Crystals that contain nickel: transverse speed of sound, shear modulus and mean nearest-neighbour distance

Below are 7 crystals that contain nickel with their transverse speed of sound, shear modulus and mean nearest-neighbour distance, all calculated with PBEsol using VASP 6.6.1.

| crystal | structure | transverse speed of sound (km/s) | shear modulus (GPa) | mean nearest-neighbour distance (Å) |
|---|---|---|---|---|
| NiAu2Sn | P4/mmm | 1.3 | 24.56 | 2.81 |
| Ta4NiPt | I422 | 2.4 | 99.09 | 2.61 |
| AlNiCuRh | Pmm2 | 2.8 | 67.97 | 2.53 |
| Li2GaNi3 | R-3m | 3.1 | 54.16 | 2.50 |
| Fe3NiN | Pm-3m | 3.1 | 74.46 | 2.01 |
| NiRu | P4/mmm | 3.4 | 132.37 | 2.56 |
| NiP2O6 | P-31m | 5.2 | 128.40 | 1.74 |

Where the mean nearest-neighbour distance is larger, the transverse speed of sound tends to be lower. The tendency does not hold for NiRu against Li2GaNi3. With a mean nearest-neighbour distance of 2.56 Å against 2.50 Å, NiRu still has a transverse speed of sound of 3.4 km/s, which is higher than the 3.1 km/s of Li2GaNi3. NiAu2Sn has the largest mean nearest-neighbour distance in the table, 2.81 Å. NiP2O6 has the smallest mean nearest-neighbour distance, 1.74 Å.